Lattice parameter a and Young's modulus computed for crystals of space group Pmm2 that contain tellurium

The table lists the lattice parameter a and Young's modulus of 12 crystals of space group Pmm2 that contain tellurium, calculated with PET-MAD-S 1.6 in UPET 0.3.1.

```
crystal	a (Å)	Young's modulus (GPa)
Cd4TeSe3	4.4095	39.1
MgCdHg2Te4	4.6371	30.1
Mg3Zn5Te8	4.3929	47.7
ZnHgTeSe	4.2746	46.9
Hg4PTe2Br	4.5083	25.0
Zn3CdTeSe2S	4.1200	64.9
Mg3CdTe2SeS	4.3492	43.4
Mg3CdTeSeS2	4.2187	48.4
Mg2Cd4Te5Se	4.5610	33.2
Zn4TeSe3	4.0848	72.8
Zn4TeSe2S	4.0363	75.7
Zn2Cd4Te5Se	4.4586	45.2
```

The Young's modulus and the lattice parameter a tend to move in opposite directions: a higher Young's modulus usually comes with a smaller lattice parameter a. MgCdHg2Te4 and Hg4PTe2Br go against this tendency. MgCdHg2Te4 has the higher Young's modulus (30.1 GPa against 25.0 GPa), yet its lattice parameter a is larger: 4.6371 Å against 4.5083 Å. The Young's modulus ranges from 25.0 GPa for Hg4PTe2Br to 75.7 GPa for Zn4TeSe2S.